Maximum atomic spin moment and gap between filled and empty levels for point defects in crystals that contain chlorine: calculated values

For 6 point defects in crystals that contain chlorine, we calculated maximum atomic spin moment and gap between filled and empty levels with HSE06@PBE as implemented in GPAW 26.7.0, and the results are collected below. The structures used here had already been relaxed with LDA.

```
crystal	crystal structure	defect	max. spin moment of an atom (μB)	gap between filled and empty levels (eV)
CsCl	Cmmm	Cl vacancy, −3% biaxial strain in the (110) plane, cell of 31 atoms	0.01	0.880
CaClF	P4/nmm	Cl vacancy, +0.75% biaxial strain in the (001) plane, cell of 23 atoms	0.02	1.071
CaLi6Cl8	Fm-3m	Pb-doped, cell of 30 atoms	0.19	1.337
CsICl2	R-3m	Cl vacancy, cell of 31 atoms	0.30	1.895
BaCaCl2F2	P4mm	Se-doped, cell of 24 atoms	0.31	1.670
Cs2SnCl6	Fm-3m	Sn vacancy, cell of 35 atoms	0.39	2.258
```

There is a clear tendency in the table for a larger gap between filled and empty levels to come with a larger maximum atomic spin moment. The tendency does not hold for the Cl vacancy in CsICl2 compared with Se-doped BaCaCl2F2. Although the gap between filled and empty levels of the Cl vacancy in CsICl2 is larger, at 1.895 eV against 1.670 eV, its maximum atomic spin moment of 0.30 μB is smaller than the 0.31 μB of Se-doped BaCaCl2F2. The gap between filled and empty levels runs from 0.880 eV for the Cl vacancy in CsCl up to 2.258 eV for the Sn vacancy in Cs2SnCl6.